For 8 crystals of two elements, we calculated the birefringence, static permittivity, refractive index and mean nearest-neighbour distance with r2SCAN+D3(BJ)-ATM, using the unnamed plane-wave code, and the results are collected in the table below.

\begin{tabular}{lrrrr}
\hline
crystal & birefringence, extraordinary less ordinary index & static relative permittivity & long-wavelength refractive index & mean nearest-neighbour distance (Å) \\
\hline
AlN (rock salt) & 0.0000 & 17.4 & 2.2 & 2.014 \\
GeC (P6\_3mc) & 0.0398 & 10.5 & 2.7 & 1.971 \\
ZnTe (zinc blende) & 0.0000 & 10.3 & 2.8 & 2.635 \\
AlP (zinc blende) & 0.0000 & 9.4 & 2.7 & 2.365 \\
SiS2 (P3\_221) & 0.1218 & 8.3 & 2.3 & 2.136 \\
BeTe (zinc blende) & 0.0000 & 8.1 & 2.6 & 2.438 \\
SnO2 (P3\_221) & 0.0381 & 8.0 & 1.9 & 1.946 \\
SiO2 (P3\_221) & 0.0093 & 4.5 & 1.6 & 1.611 \\
\hline
\end{tabular}

There is a broad tendency for the refractive index to be higher in crystals whose mean nearest-neighbour distance is larger. Compare SiS2 with GeC. The mean nearest-neighbour distance is larger for SiS2 (2.136 Å against 1.971 Å), but the refractive index of SiS2 is lower (2.3 against 2.7).